## Crystals of space group C2: transverse speed of sound, bulk modulus and mean nearest-neighbour distance

So we have 12 crystals of space group C2. For each, the table shows the transverse speed of sound, bulk modulus and mean nearest-neighbour distance, calculated with SevenNet-l3i5. The code was SevenNet 0.13.0.

| crystal | transverse speed of sound (km/s) | bulk modulus (GPa) | mean nearest-neighbour distance (Å) |
|---|---|---|---|
| CdAu3P6 | 1.30 | 66.35 | 2.30 |
| In2CdTe2Se2 | 1.50 | 21.70 | 2.71 |
| MgZnHg2Se4 | 1.60 | 44.64 | 2.60 |
| Ga2In3Sb5 | 1.64 | 33.96 | 2.75 |
| SiGe3S8 | 2.26 | 18.49 | 2.19 |
| HfSi2Ge2Sn3O16 | 2.71 | 181.40 | 1.80 |
| Hf3Si2Ge2SnO16 | 3.17 | 209.11 | 1.80 |
| YScTi2O7 | 3.34 | 125.45 | 1.90 |
| LuYSi2O7 | 3.53 | 144.68 | 1.75 |
| TaNbCN | 3.57 | 321.10 | 2.25 |
| Mg3ZnGe4O12 | 3.62 | 109.54 | 1.82 |
| GeC3O8 | 4.32 | 82.70 | 1.41 |

Now compare the transverse speed of sound with the mean nearest-neighbour distance. A higher transverse speed of sound mostly comes with a smaller mean nearest-neighbour distance. But look at TaNbCN and HfSi2Ge2Sn3O16. TaNbCN has the higher transverse speed of sound, 3.57 km/s against 2.71 km/s. Yet its mean nearest-neighbour distance is larger: 2.25 Å against 1.80 Å.